Calculations with PET-OMat-S in UPET give the change in volume per atom and distance to the site's neighbours shown here. The set holds 12 point defects in crystals that contain fluorine.

| crystal | crystal structure | defect | change in volume (%) | mean distance to neighbours (Å) |
|---|---|---|---|---|
| BeF2 | P3_121 | 11.1% Li | 6.8 | 1.850 |
| CaF2 | fluorite | 12.5% Ba | 5.8 | 2.596 |
| NaF | rock salt | Pb-doped, cell of 32 atoms | 5.6 | 2.531 |
| LiPF6 | R-3 | Sn-doped, +3% biaxial strain in the (0001) plane, cell of 32 atoms | 5.3 | 1.989 |
| LiF | rock salt | Pd-doped, cell of 54 atoms | 3.7 | 2.266 |
| Li2CrF6 | P4_2/mnm | Sb-doped, cell of 36 atoms | 2.4 | 1.921 |
| SrClF | P4/nmm | Se-doped, cell of 24 atoms | 1.8 | 3.359 |
| ScF3 | ReO3 type | Zr-doped, cell of 32 atoms | 1.6 | 2.051 |
| Rb2KAlF6 | Fm-3m | Hg-doped, cell of 40 atoms | 1.0 | 2.592 |
| Cd2HgF6 | P-3m1 | In-doped, cell of 36 atoms | 0.4 | 2.250 |
| RbZnF3 | cubic perovskite | Al-doped, cell of 40 atoms | −0.3 | 1.860 |
| SnF2 | P4_12_12 | In-doped, cell of 24 atoms | −2.1 | 2.259 |

Of all the crystals here, BeF2 with 11.1% Li has the largest change in volume per atom. Its value is 6.8 %. The smallest change in volume per atom is that of In-doped SnF2, −2.1 %. In this table, change in volume per atom and distance to the site's neighbours show no clear relation.